Results for point defects in crystals that contain manganese: defect formation energy and outward shift of the neighbours

I computed the defect formation energy and outward shift of the neighbours for 13 point defects in crystals that contain manganese with SevenNet-l3i5, using SevenNet, and collect the results in the following table.

| crystal | crystal structure | defect | defect formation energy (eV) | mean outward shift of neighbours (Å) |
|---|---|---|---|---|
| Mn6FeCu | Pm-3 | Fe-on-Cu antisite, cell of 32 atoms | −0.884 | 0.010 |
| Mn2Cu2SbAs | P4mm | As-on-Sb antisite, cell of 24 atoms | −0.449 | −0.095 |
| MnB2 | P6/mmm | B vacancy, cell of 23 atoms | −0.032 | −0.082 |
| MnS | R-3m | Mn vacancy, cell of 27 atoms | 0.020 | 0.097 |
| MnFe2Ni6Pd3 | Pm | Ni vacancy (next to 2 Fe, 2 Mn, 4 Ni and 4 Pd), cell of 23 atoms | 0.857 | −0.013 |
| Mn3Ge | Cu3Au type | Mn vacancy, cell of 31 atoms | 0.921 | −0.042 |
| MnBi2Te4 | – | Bi-on-Te antisite (next to 3 Mn), sheet, cell of 28 atoms | 0.935 | 0.185 |
| Mg2Mn2N | P4/mmm | Mn vacancy (10-fold site), cell of 29 atoms | 1.049 | 0.181 |
| Mn | fcc | Mn vacancy, cell of 26 atoms | 1.100 | −0.035 |
| ZrMn2 | cubic Laves | Zr-on-Mn antisite, cell of 24 atoms | 1.227 | 0.111 |
| MnGa4 | Im-3m | Mn vacancy, cell of 29 atoms | 1.673 | −0.074 |
| MnGaCo2 | Heusler | Mn vacancy, cell of 31 atoms | 2.159 | −0.020 |
| Sc2MnSe4 | spinel | Sc vacancy, cell of 27 atoms | 5.907 | −0.042 |

In this table the Sc vacancy in Sc2MnSe4 has the highest defect formation energy, 5.907 eV, and the Fe-on-Cu antisite in Mn6FeCu the lowest, −0.884 eV. I looked for a connection between the outward shift of the neighbours and the defect formation energy but see none that is clear.

Each defect is neutral, and any atom added or removed is exchanged with its pure element.